The table lists 12 films with (110) faces with their band gap, ionisation energy and electron affinity. All values were calculated with HSE06@PBE in GPAW. Before these calculations, all structures were relaxed with PBE.

| crystal | crystal structure | film | band gap (eV) | ionisation energy (eV) | electron affinity (eV) |
|---|---|---|---|---|---|
| Si(110) | diamond | 11.6 Å, H-capped | 1.618 | 5.0 | 3.42 |
| SnSe2(110) | I-42d | 22.3 Å | 1.963 | 6.8 | 4.83 |
| Na2BrF(110) | P4/mmm | 14.0 Å | 5.946 | 7.8 | 1.81 |
| AlAs(110) | zinc blende | 18.2 Å | 1.615 | 5.7 | 4.11 |
| CdS(110) | zinc blende | 16.8 Å | 2.178 | 6.7 | 4.48 |
| ZnTe(110) | zinc blende | 6.5 Å | 2.419 | 5.8 | 3.35 |
| CaHF(110) | half-Heusler | 9.7 Å | 4.866 | 5.7 | 0.79 |
| BaO(110) | rock salt | 7.9 Å | 2.868 | 3.9 | 0.99 |
| BN(110) | zinc blende | 11.5 Å | 3.953 | 7.6 | 3.64 |
| In2Se3(110) | Imm2 | 3.9 Å | 2.517 | 6.4 | 3.85 |
| GaN(110) | zinc blende | 8.0 Å | 2.552 | 6.6 | 4.06 |
| Li2O(110) | antifluorite | 13.1 Å | 4.860 | 6.2 | 1.29 |

The band gap spans a range from 1.615 eV for AlAs(110) to 5.946 eV for Na2BrF(110). An inverse trend is visible. Crystals with a larger band gap mostly show a smaller electron affinity. Not every pair follows this. GaN(110) has a band gap of 2.552 eV, and Si(110) one of 1.618 eV. The electron affinity of GaN(110) is larger, however, at 4.06 eV compared with 3.42 eV.